The following table covers 10 films with (111) faces. It shows their calculated mean nearest-neighbour distance and surface energy, obtained with PET-OMat-S in UPET.

```
crystal,crystal structure,film,mean nearest-neighbour distance (Å),surface energy (J/m²)
Cs2TaCl6(111),Fm-3m,6.1 Å,2.6972,0.047
Sn(111),fcc,13.9 Å,3.2946,0.247
Ba(111),fcc,3.6 Å,4.5216,0.302
Ag(111),fcc,16.8 Å,2.9290,0.693
MgAg3(111),Cu3Au type,9.4 Å,2.9065,0.768
AlCu3(111),Cu3Au type,8.5 Å,2.5778,1.324
FeNi3(111),Cu3Au type,4.1 Å,2.4245,2.045
Ni(111),fcc,6.0 Å,2.4593,2.059
Co(111),fcc,6.1 Å,2.4601,2.097
Fe(111),bcc,9.0 Å,2.3897,2.766
```

Most crystals with a larger mean nearest-neighbour distance have a lower surface energy. This is a tendency, not a strict rule. The tendency does not hold everywhere. Take Ba(111) and Cs2TaCl6(111). The mean nearest-neighbour distance of Ba(111) is 4.5216 Å and that of Cs2TaCl6(111) is 2.6972 Å, so Ba(111) has the larger mean nearest-neighbour distance. Even so, the surface energy of Ba(111) is higher than that of Cs2TaCl6(111), 0.302 J/m² compared with 0.047 J/m². The highest surface energy in this set belongs to Fe(111), and the lowest surface energy belongs to Cs2TaCl6(111). Their values are 2.766 J/m² and 0.047 J/m².